Listed below are 10 films that contain silicon together with their density of states near the Fermi level and work function. These values were obtained from calculations with RPBE performed in GPAW. Before these calculations, the structures were relaxed with PBE.

<table>
<tr><th>crystal</th><th>crystal structure</th><th>film</th><th>DOS within 0.2 eV of the Fermi level (states/eV per atom)</th><th>work function (eV)</th></tr>
<tr><td>Pt2SiGe(010)</td><td>P2_1/m</td><td>3.7 Å</td><td>0.63</td><td>4.7</td></tr>
<tr><td>WMoSi2As2(100)</td><td>–</td><td>8 Å, As at the surface</td><td>0.75</td><td>4.7</td></tr>
<tr><td>WMoSi4(100)</td><td>–</td><td>8 Å, Si at the surface</td><td>0.54</td><td>4.4</td></tr>
<tr><td>HfSi(110)</td><td>NiAs type</td><td>9.7 Å</td><td>0.31</td><td>4.4</td></tr>
<tr><td>Si2Ge3Sn6Pb(100)</td><td>C2</td><td>13.3 Å</td><td>0.20</td><td>4.3</td></tr>
<tr><td>TiTaSi3Ge(100)</td><td>C2</td><td>4.3 Å</td><td>0.48</td><td>4.2</td></tr>
<tr><td>HfSiTe(100)</td><td>P4/nmm</td><td>9.1 Å</td><td>0.55</td><td>4.0</td></tr>
<tr><td>GaMoSi(0001)</td><td>P3_212</td><td>11.0 Å</td><td>0.67</td><td>4.0</td></tr>
<tr><td>NbSi2(0001)</td><td>P6_222</td><td>11.0 Å</td><td>0.78</td><td>3.9</td></tr>
<tr><td>TaSiC2(11-20)</td><td>P6_3mc</td><td>6.4 Å</td><td>0.25</td><td>3.8</td></tr>
</table>

Ordering the crystals by work function did not bring their density of states near the Fermi level into any evident pattern. Of the crystals in the table, NbSi2(0001) had the highest density of states near the Fermi level, at 0.78 states/eV per atom, and Si2Ge3Sn6Pb(100) the lowest, at 0.20 states/eV per atom. Separating the 3 crystals that contain molybdenum from the others gave a mean density of states near the Fermi level of 0.65 states/eV per atom for the former and 0.46 states/eV per atom for the latter.